### Calculated band gaps of crystals that contain niobium

The table below lists the band gaps of 9 crystals that contain niobium, calculated with PBEsol in ABINIT. Before these calculations, all structures were relaxed using r2SCAN. The mean atomic mass is not a calculated result. It follows directly from the formula.

```json
[
  {"crystal": "LiNbN2", "structure": "R-3m", "band gap (eV)": 0.900, "mean atomic mass (u)": 32.0},
  {"crystal": "NaNbN2", "structure": "R-3m", "band gap (eV)": 1.008, "mean atomic mass (u)": 36.0},
  {"crystal": "Y3NbO7", "structure": "Cmmm", "band gap (eV)": 2.743, "mean atomic mass (u)": 42.9},
  {"crystal": "Ti3Nb3Al2C4", "structure": "P3m1", "band gap (eV)": 0.000, "mean atomic mass (u)": 43.7},
  {"crystal": "K2TaNbO6", "structure": "R3m", "band gap (eV)": 2.140, "mean atomic mass (u)": 44.8},
  {"crystal": "RbNbN2", "structure": "R-3m", "band gap (eV)": 0.757, "mean atomic mass (u)": 51.6},
  {"crystal": "Ta3NbC4", "structure": "Cmmm", "band gap (eV)": 0.000, "mean atomic mass (u)": 85.5},
  {"crystal": "Nb3Ge", "structure": "Cu3Au type", "band gap (eV)": 0.000, "mean atomic mass (u)": 87.8},
  {"crystal": "Nb3Sn", "structure": "Cu3Au type", "band gap (eV)": 0.000, "mean atomic mass (u)": 99.4}
]
```

As a general tendency, a higher mean atomic mass goes with a smaller band gap in this table. One exception: Y3NbO7 has the higher mean atomic mass (42.9 u against 32.0 u for LiNbN2), yet its band gap (2.743 eV) is larger than that of LiNbN2 (0.900 eV). For band gaps, PBEsol usually underestimates the measured values.